### Calculated density and effective electron mass of crystals that contain iodine

Calculated density and effective electron mass are given for 10 crystals that contain iodine. The calculations used optB88-vdW and were run in CP2K.

```json
[
  {"crystal": "Na2SnPbI6", "structure": "P4/m", "density (g/cm³)": 4.064, "electron mass (mₑ)": 0.168},
  {"crystal": "Tl2SnPbI6", "structure": "P4/m", "density (g/cm³)": 5.325, "electron mass (mₑ)": 0.177},
  {"crystal": "CsI", "structure": "CsCl type", "density (g/cm³)": 4.471, "electron mass (mₑ)": 0.275},
  {"crystal": "SrPbSbI", "structure": "R3m", "density (g/cm³)": 5.677, "electron mass (mₑ)": 0.281},
  {"crystal": "SrPbAsI", "structure": "R3m", "density (g/cm³)": 5.744, "electron mass (mₑ)": 0.317},
  {"crystal": "SnPbI4", "structure": "R-3m", "density (g/cm³)": 5.270, "electron mass (mₑ)": 0.360},
  {"crystal": "Pb3I5Br", "structure": "P3m1", "density (g/cm³)": 5.668, "electron mass (mₑ)": 0.495},
  {"crystal": "NaIO4", "structure": "I4_1/a", "density (g/cm³)": 4.090, "electron mass (mₑ)": 0.513},
  {"crystal": "LuPbAsI2", "structure": "P-6m2", "density (g/cm³)": 5.269, "electron mass (mₑ)": 1.241},
  {"crystal": "LiYI2F2", "structure": "R3m", "density (g/cm³)": 4.135, "electron mass (mₑ)": 2.552}
]
```

Of the crystals listed, SrPbAsI has the highest density, at 5.744 g/cm³, and Na2SnPbI6 the lowest, at 4.064 g/cm³. Within this set, the effective electron mass does not follow the density in any evident way. The density of Tl2SnPbI6 (5.325 g/cm³) is close to that of LuPbAsI2 (5.269 g/cm³), while their effective electron masses differ markedly: 0.177 mₑ against 1.241 mₑ. For the 7 crystals in the table that contain lead, the density averages 5.288 g/cm³. The remaining crystals average 4.232 g/cm³.